Table 1 lists the ionisation energy, electron affinity and band gap of 13 films that contain oxygen, calculated at the RPBE level with Quantum ESPRESSO 7.5. For the geometries, we relied on an earlier relaxation with PBEsol.

| crystal | crystal structure | film | ionisation energy (eV) | electron affinity (eV) | band gap (eV) |
|---|---|---|---|---|---|
| Al2O3(0001) | – | 9 Å, Al at the surface | 6.5 | 1.65 | 4.862 |
| HfO2(100) | Pca2_1 | 10.4 Å | 7.0 | 2.58 | 4.413 |
| Al3GaO6(0001) | – | 9 Å, Ga at the surface | 6.2 | 2.20 | 3.994 |
| ZrHfO4(110) | I4_1/a | 3.6 Å | 5.9 | 2.14 | 3.792 |
| ZrO2(001) | P2_1/c | 10.4 Å | 6.9 | 3.20 | 3.672 |
| Ca2MgO3(001) | – | 14 Å, Mg at the surface | 5.4 | 2.38 | 2.978 |
| YVO4(110) | I4_1/amd | 10.1 Å | 7.4 | 4.60 | 2.814 |
| CaO(001) | – | 14 Å, Ca at the surface | 3.9 | 1.10 | 2.802 |
| MgZnO2(11-20) | R3m | 9.7 Å | 5.4 | 3.31 | 2.054 |
| TiO2(110) | I4_1/amd | 4.0 Å | 5.9 | 3.93 | 1.937 |
| SrCa2O3(001) | – | 14 Å, Sr at the surface | 2.8 | 1.07 | 1.692 |
| NbNO(010) | P2_1/c | 10.0 Å | 3.0 | 2.21 | 0.741 |
| Ag2O(111) | Pn-3m | 10.9 Å | 4.8 | 4.31 | 0.446 |

A higher ionisation energy is, for most entries, accompanied by a larger band gap. For YVO4(110) and Al3GaO6(0001), the trend does not hold: the ionisation energy is 7.4 eV for YVO4(110) and 6.2 eV for Al3GaO6(0001), whereas the band gap is 2.814 eV and 3.994 eV, respectively, so the band gap of YVO4(110) is smaller. At 4.862 eV, the band gap of Al2O3(0001) is the largest in the table. That of Ag2O(111), 0.446 eV, is the smallest.